**Computed minimum direct gap and effective electron mass for crystals of three elements**

We calculate minimum direct gap and effective electron mass for 13 crystals of three elements with LAK, running VASP, and list the results below.

| crystal | structure | minimum direct gap (eV) | electron mass (mₑ) |
|---|---|---|---|
| GaInN2 | P-4m2 | 0.821 | 0.094 |
| Al2InSb3 | P3m1 | 0.990 | 0.067 |
| CuBiO2 | Immm | 1.056 | 0.420 |
| Al4As3P | Pmm2 | 2.161 | 0.330 |
| GeSn3O8 | P2 | 2.245 | 0.215 |
| GaAlP2 | P-4m2 | 2.448 | 0.557 |
| Li4IN | R-3m | 2.528 | 0.417 |
| CsBaH3 | cubic perovskite | 2.572 | 0.511 |
| ScInO3 | R3m | 2.867 | 0.316 |
| GaAlN2 | P-4m2 | 3.631 | 0.269 |
| Rb2HgF4 | I4/mmm | 3.905 | 0.589 |
| LaAlO3 | cubic perovskite | 4.280 | 0.554 |
| SrHfO3 | Imma | 4.854 | 0.595 |

SrHfO3 has the largest effective electron mass in the table, at 0.595 mₑ, and Al2InSb3 the smallest, at 0.067 mₑ. The table shows the effective electron mass mostly following the minimum direct gap: larger minimum direct gap, larger effective electron mass. Not every pair follows the pattern. For GaAlN2 and CuBiO2, the minimum direct gaps are 3.631 eV and 1.056 eV, so GaAlN2 has the larger minimum direct gap, yet the effective electron masses are 0.269 mₑ and 0.420 mₑ, and the effective electron mass of GaAlN2 is the smaller one. Likewise, the comparison of ScInO3 with GaAlP2 runs against the tendency. ScInO3 has the larger minimum direct gap, 2.867 eV compared with 2.448 eV, but its effective electron mass of 0.316 mₑ is smaller than the 0.557 mₑ we compute for GaAlP2.